The table lists the maximum shift of a host atom and outward shift of the neighbours of 8 point defects in crystals that contain lead, all calculated with LDA in CP2K.

| crystal | crystal structure | defect | max. shift of a host atom (Å) | mean outward shift of neighbours (Å) |
|---|---|---|---|---|
| CaTi2PbO6 | P4mm | Pb-on-Ti antisite (site 1 of 2), cell of 40 atoms | 0.12 | 0.10 |
| LaPb3 | P4/mmm | La vacancy, +1% biaxial strain in the (001) plane, cell of 31 atoms | 0.14 | -0.13 |
| Pb6SeS5 | P-3m1 | S vacancy (site 3 of 3), cell of 35 atoms | 0.08 | -0.07 |
| PbS | rock salt | Pb-on-S antisite, cell of 54 atoms | 0.08 | 0.08 |
| PbSnS2 | Amm2 | Sn-on-S antisite (1-fold site), cell of 24 atoms | 0.15 | -0.15 |
| CdPbTeSe | R3m | Te vacancy, +3% biaxial strain in the (0001) plane, cell of 27 atoms | 0.56 | -0.18 |
| Pb6Te2Se3S | P3m1 | S-on-Se antisite (site 1 of 3), cell of 48 atoms | 0.08 | -0.05 |
| SnPbTe2 | R-3m | Sn-on-Te antisite, cell of 28 atoms | 0.17 | -0.13 |

The outward shift of the neighbours ranges from -0.18 Å for the Te vacancy in CdPbTeSe to 0.10 Å for the Pb-on-Ti antisite in CaTi2PbO6. On the whole, the outward shift of the neighbours is smaller where the maximum shift of a host atom is larger. A departure from this is found for the Pb-on-Ti antisite in CaTi2PbO6 and the S vacancy in Pb6SeS5. Although the maximum shift of a host atom of the Pb-on-Ti antisite in CaTi2PbO6 is larger (0.12 Å versus 0.08 Å), its outward shift of the neighbours is larger (0.10 Å versus -0.07 Å).